Calculated minimum direct gaps of crystals of three elements

Calculations were carried out with GPAW at the HSE06@PBE level for 14 crystals of three elements. The minimum direct gaps obtained are listed below. All structures had been relaxed previously, using PBE+D3(BJ). The column for the mean atomic mass is given by the formula and does not depend on the calculations.

| crystal | structure | mean atomic mass (u) | minimum direct gap (eV) |
|---|---|---|---|
| GaAgBr4 | C2/m | 83 | 2.4 |
| B2AsN | Cmm2 | 28 | 1.1 |
| Sb4Se5S | Pmn2_1 | 91 | 1.3 |
| AlB3P4 | Imm2 | 23 | 1.4 |
| ZrHf2Se6 | P-31m | 102 | 2.1 |
| BiSbS3 | C2/m | 85 | 1.1 |
| Hf4SeS7 | P3m1 | 85 | 1.8 |
| MgH2O2 | P-3m1 | 12 | 6.4 |
| LaIO | P4/nmm | 94 | 5.1 |
| HfPt2S6 | C2/m | 85 | 1.9 |
| SiSn3Se8 | P-3m1 | 85 | 1.3 |
| WMo3S8 | Pm | 61 | 1.7 |
| Bi2Te2Se | R3m | 150 | 0.7 |
| Sn3Se2S4 | P3m1 | 71 | 1.9 |

From the values obtained, no clear connection between the mean atomic mass and the minimum direct gap is found.